Crystals of space group R3m: minimum optical phonon frequency and formation energy

Recorded below are the minimum optical phonon frequency and formation energy of 9 crystals of space group R3m. Every value was calculated with MACE-MPA-0 using MACE.

| crystal | min. optical phonon at Γ (cm⁻¹) | formation energy (eV/atom) |
|---|---|---|
| ZrHfPb2O6 | -57.5 | -2.664 |
| K2MoBr3Cl3 | -33.8 | -1.396 |
| ErTlTeSe | 37.3 | -1.226 |
| K2RuBr3Cl3 | -33.4 | -1.222 |
| KNbSe3 | 33.5 | -0.797 |
| ZnPbSeS | 27.5 | -0.526 |
| B2PN | 285.7 | -0.316 |
| Al4Sb2AsP | 47.9 | -0.303 |
| Co3Cu2Pt3 | 34.6 | 0.003 |

The formation energy and the minimum optical phonon frequency broadly go together: crystals whose formation energy is higher mostly have a higher minimum optical phonon frequency. A departure from this is found for ZnPbSeS and ErTlTeSe. Although the formation energy of ZnPbSeS is higher (-0.526 eV/atom versus -1.226 eV/atom), its minimum optical phonon frequency is lower (27.5 cm⁻¹ versus 37.3 cm⁻¹). Another exception is found for Co3Cu2Pt3 and B2PN. The formation energy of Co3Cu2Pt3 (0.003 eV/atom) is higher than that of B2PN (-0.316 eV/atom), whereas the minimum optical phonon frequency of Co3Cu2Pt3, at 34.6 cm⁻¹, is lower than the 285.7 cm⁻¹ obtained for B2PN. No crystal in the table exceeds B2PN in minimum optical phonon frequency (285.7 cm⁻¹), and none falls below ZrHfPb2O6 (-57.5 cm⁻¹). In the phonon table, imaginary frequencies are recorded as negative values. Where such a value occurs, the structure is not stable in the form given.